This table lists the minimum direct gap, electron affinity and ionisation energy of 13 films that contain zinc, as calculated with HSE06 in VASP. PBE was used beforehand to relax the crystal structures.

| crystal | crystal structure | film | minimum direct gap (eV) | electron affinity (eV) | ionisation energy (eV) |
|---|---|---|---|---|---|
| CdZnS2(10-10) | P6_3mc | 3.5 Å | 3.136 | 3.287 | 6.42 |
| ZnS(11-20) | R3m | 7.7 Å | 3.764 | 3.143 | 6.91 |
| ZnBeO2(11-20) | P3m1 | 5.9 Å | 4.231 | 3.066 | 7.30 |
| Zn3Se2S(110) | – | 12 Å, S at the surface | 2.663 | 3.715 | 6.38 |
| Mg2ZnCdO4(010) | Cm | 5.1 Å | 3.191 | 3.415 | 6.61 |
| K4ZnP2(11-20) | R-3m | 11.3 Å | 1.114 | 1.882 | 2.98 |
| ZnSe2(110) | Pa-3 | 9.0 Å | 1.885 | 3.993 | 5.81 |
| ZnHgTeSe(11-20) | R3m | 6.6 Å | 1.862 | 3.947 | 5.81 |
| ZnWO4(001) | P2/c | 5.0 Å | 5.457 | 3.568 | 9.03 |
| SrZn2As2(11-20) | P-3m1 | 8.5 Å | 1.474 | 2.786 | 4.26 |
| MgZnO2(11-20) | R-3m | 4.6 Å | 1.651 | 3.654 | 5.27 |
| ZnAlInS4(11-20) | R3m | 9.9 Å | 2.288 | 4.095 | 6.38 |
| MgZn2Te3(11-20) | P3m1 | 8.9 Å | 2.763 | 3.217 | 5.98 |

Minimum direct gap ranges from 1.114 eV for K4ZnP2(11-20) to 5.457 eV for ZnWO4(001). The table shows a tendency for a larger minimum direct gap to go along with a higher ionisation energy.

Not every pair follows this. For MgZn2Te3(11-20), the minimum direct gap is larger than for ZnAlInS4(11-20) (2.763 eV against 2.288 eV), but the ionisation energy is lower (5.98 eV against 6.38 eV). Minimum direct gap averages 3.632 eV among the 4 crystals that contain oxygen and 2.328 eV among the others.